Notes on band gaps of crystals that contain titanium

For 8 crystals that contain titanium I calculated the band gaps with revPBE, using GPAW. The results are in the table. Before these calculations I had relaxed all crystal structures with PBE. The mean atomic mass in the table is not a calculated result. It follows from the formula.

<table>
<tr><th>crystal</th><th>structure</th><th>band gap (eV)</th><th>mean atomic mass (u)</th></tr>
<tr><td>TiC</td><td>P6_3/mmc</td><td>0.000</td><td>29.9</td></tr>
<tr><td>Ti6AlSiC4</td><td>P-6m2</td><td>0.000</td><td>32.5</td></tr>
<tr><td>Ba2ZrTiO6</td><td>Fm-3m</td><td>2.330</td><td>51.0</td></tr>
<tr><td>TiZnSeC</td><td>R3m</td><td>0.399</td><td>51.1</td></tr>
<tr><td>Ba2TiSnO6</td><td>P4mm</td><td>2.317</td><td>53.7</td></tr>
<tr><td>CaHfTiPbO6</td><td>P-42c</td><td>2.577</td><td>57.0</td></tr>
<tr><td>TiZnTeC</td><td>R3m</td><td>0.000</td><td>63.2</td></tr>
<tr><td>Zr2TiAl</td><td>R-3m</td><td>0.000</td><td>64.3</td></tr>
</table>

Set side by side, the mean atomic masses and band gaps of these crystals show no clear pattern. Ba2ZrTiO6 and TiZnSeC have nearly the same mean atomic mass (51.0 u and 51.1 u) but clearly different band gaps: 2.330 eV and 0.399 eV.